For 12 crystals that contain arsenic, the density and volume per atom are given in the following table. The values were obtained from calculations with r2SCAN in the unnamed plane-wave code. It should be kept in mind that the mean atomic mass follows from the formula and is not a result of the calculations.

| crystal | structure | density (g/cm³) | volume per atom (Å³) | mean atomic mass (u) |
|---|---|---|---|---|
| InAs | zinc blende | 5.5 | 28.5 | 94.9 |
| Al5In2Sb3AsP3 | Cm | 4.1 | 25.7 | 64.1 |
| AlInSn4As2 | P-6m2 | 6.2 | 25.7 | 95.8 |
| GaIn3As2P2 | P-4m2 | 5.1 | 25.6 | 78.2 |
| Al2InB3Sb5As | P1 | 5.2 | 23.5 | 73.7 |
| NaZnAs | P4/nmm | 4.5 | 20.2 | 54.4 |
| BaFe2As2 | I4/mmm | 6.8 | 19.5 | 79.8 |
| AlBAs2 | Cm | 4.3 | 18.0 | 46.9 |
| ZrHfAsC | P4/mmm | 9.0 | 16.5 | 89.2 |
| BAs | rock salt | 5.8 | 12.2 | 42.9 |
| Co2As2O7 | C2/m | 4.8 | 11.9 | 34.5 |
| LiMnAsO4 | Pnma | 4.1 | 11.5 | 28.7 |

As a rule, crystals with a higher mean atomic mass are seen to have a larger volume per atom as well, although there are exceptions. The trend does not hold everywhere. Compared with Al5In2Sb3AsP3, ZrHfAsC has a higher mean atomic mass (89.2 u against 64.1 u), but its volume per atom is smaller (16.5 Å³ against 25.7 Å³). A second case of this kind is given by BaFe2As2 and Al2InB3Sb5As. The mean atomic mass is 79.8 u for BaFe2As2 and 73.7 u for Al2InB3Sb5As, so it is higher for BaFe2As2. The volume per atom, however, is 19.5 Å³ for BaFe2As2 and 23.5 Å³ for Al2InB3Sb5As, which means that it is smaller for BaFe2As2. A mean volume per atom of 25.8 Å³ is found for the 5 crystals that contain indium, and one of 15.7 Å³ for all the others. The volume per atom ranges from 11.5 Å³ for LiMnAsO4 to 28.5 Å³ for InAs. Calculations of this kind do not show whether all of these crystals can be made. Some of them exist only on paper.